**Mean nearest-neighbour distance and density of crystals of space group Cm that contain tellurium: calculated values**

Calculations with LDA in GPAW gave the mean nearest-neighbour distance and density of 17 crystals of space group Cm that contain tellurium, which the table reports. The mean atomic mass is taken from the formula, not calculated.

```
crystal      mean atomic mass (u)  mean nearest-neighbour distance (Å)  density (g/cm³)
Be6TeSe5                    48.04                               2.2149              4.6
Be2TeSe                     56.15                               2.2547              4.9
Be6Te5Se                    64.25                               2.3193              5.2
Ga4TeSe2S                   74.56                               2.4268              5.1
ZnCd3TeSe2S                 90.03                               2.4569              5.8
Ge5Te4S                     90.56                               2.7029              6.3
Zn4CdTe3Se2                 91.47                               2.5102              5.9
WMoTe2S2                    99.85                               2.4768              7.9
Cd4TeSe3                   101.77                               2.6199              6.0
Cd2TeSe                    107.85                               2.6463              6.0
Pt2TeSeS2                  110.14                               2.4465              9.6
GeSnTe2                    111.63                               2.9024              6.7
Bi3SbTe4S2                 132.32                               2.8802              7.5
MnHg2Te3                   139.82                               2.6902              7.5
Hg4TeSe3                   145.86                               2.6446              8.3
Bi3SbTe5Se                 146.57                               2.9855              7.8
Hg7Te5SeS                  153.80                               2.6750              8.2
```

In the table, the density of Pt2TeSeS2 (9.6 g/cm³) is the highest, and that of Be6TeSe5 (4.6 g/cm³) the lowest. Across the table, the mean atomic mass mostly increases with the density. The tendency does not hold for WMoTe2S2 compared with GeSnTe2. Although the density of WMoTe2S2 is higher, at 7.9 g/cm³ against 6.7 g/cm³, its mean atomic mass of 99.85 u is lower than the 111.63 u of GeSnTe2. GeSnTe2 has the heavier atoms, yet it is less dense than WMoTe2S2. Its atoms take up more room, 27.6 Å³ per atom against 21.0 Å³. Since density is mean atomic mass divided by volume per atom, this accounts for the difference. Pt2TeSeS2 and Bi3SbTe5Se form another exception. Of the two, Pt2TeSeS2 has the higher density, 9.6 g/cm³ against 7.8 g/cm³, but its mean atomic mass of 110.14 u is lower than the 146.57 u of Bi3SbTe5Se. The comparison of Bi3SbTe5Se and Pt2TeSeS2 is decided by volume per atom. The atoms of Bi3SbTe5Se take up 31.1 Å³ each, those of Pt2TeSeS2 19.0 Å³. Dividing the mean atomic mass by these volumes gives Bi3SbTe5Se the lower density, although its atoms are heavier. A similar density does not imply a similar mean atomic mass: WMoTe2S2 has 7.9 g/cm³ and 99.85 u, Bi3SbTe5Se has 7.8 g/cm³ and 146.57 u.

With LDA, calculated volumes are usually a little too small, which makes the densities a little too high.